**Computed maximum atomic spin moment and maximum gap near the Fermi level of selected point defects in crystals that contain lead**

Each row of the table is one of 12 point defects in crystals that contain lead. The columns give the maximum atomic spin moment and maximum gap near the Fermi level. All entries were obtained with PBE+D3(BJ) in VASP.

| crystal | crystal structure | defect | max. spin moment of an atom (μB) | max. gap near the Fermi level (eV) |
|---|---|---|---|---|
| Pb2I3Cl | P3m1 | I vacancy (site 4 of 6), cell of 35 atoms | 0.09 | 1.1 |
| Pb2I3Br | P3m1 | Br vacancy, cell of 23 atoms | 0.10 | 1.6 |
| MgPbI4 | P-3m1 | I vacancy (next to 3 Pb), cell of 23 atoms | 0.13 | 1.4 |
| SnPbO2 | P4/nmm | 6.25% N, +1.6% biaxial strain in the (001) plane | 0.21 | 0.6 |
| SnPb2I4Br2 | P3m1 | S-doped, cell of 36 atoms | 0.22 | 2.0 |
| SnPb2I6 | P-3m1 | Te-doped, cell of 36 atoms | 0.23 | 1.7 |
| MgPb3I8 | P2/m | H interstitial, cell of 25 atoms | 0.24 | 1.4 |
| PbBi4Te7 | P-3m1 | Pb-on-Te antisite (site 4 of 4), cell of 36 atoms | 0.25 | 0.2 |
| ZnPb3O4 | P4mm | 16.7% In | 0.26 | 0.7 |
| CdPbI4 | P3m1 | Au-doped, cell of 24 atoms | 0.27 | 1.2 |
| PbI2 | CdI2 type | Ga-doped, −0.75% biaxial strain in the (0001) plane, cell of 27 atoms | 0.29 | 1.3 |
| MnPbI4 | R-3m | Br-doped, cell of 24 atoms | 4.39 | 1.3 |

A crystal's maximum gap near the Fermi level gives no clear hint of its maximum atomic spin moment in this set. The largest maximum gap near the Fermi level in the table belongs to S-doped SnPb2I4Br2, with 2.0 eV. The smallest belongs to the Pb-on-Te antisite in PbBi4Te7, with 0.2 eV. Taken together, the 9 crystals that contain iodine average 1.4 eV in maximum gap near the Fermi level. The remaining crystals average 0.5 eV.